**Point defects in crystals that contain magnesium: change in volume per atom and distance to the site's neighbours**

For 12 point defects in crystals that contain magnesium, the change in volume per atom and distance to the site's neighbours were calculated with HSE06, using the unnamed code. The results are collected in the table that follows.

```
crystal	crystal structure	defect	change in volume (%)	mean distance to neighbours (Å)
Mg2Pt	I4/mcm	Tl-doped, cell of 24 atoms	0.77	2.8539
MgGeP2	I-42d	10% Ag	-0.40	2.5005
MgTiNi2Sb2	I-42d	12.5% Te	0.21	2.8283
YMgCu	P-62m	5.56% Lu	-0.17	3.1762
MgHgS2	Cm	Cd-doped, cell of 32 atoms	0.76	2.5417
MgB4	Pnma	Zn-doped, cell of 40 atoms	3.76	2.0320
Ba2MgGa7	P-4m2	25% La	-2.59	3.4854
MgCu2O3	Pmmn	16.7% C	-0.46	2.1095
Mg2AlAgS4	I-42m	Zn-doped, cell of 40 atoms	-0.66	2.3707
La2MgHfO6	P2_1/c	4.17% N	0.57	2.3330
MgCd2Hg2Te5	I-4m2	Se-doped, cell of 30 atoms	-1.18	2.7105
MgBi2O6	P4_2/mnm	25% As	-6.77	1.8523
```

No consistent connection between distance to the site's neighbours and change in volume per atom can be read from these values. The spread in distance to the site's neighbours is bounded by MgBi2O6 with 25% As, at 1.8523 Å, and Ba2MgGa7 with 25% La, at 3.4854 Å. Those 3 crystals that contain oxygen average 2.0983 Å in distance to the site's neighbours, while the remaining ones average 2.7221 Å.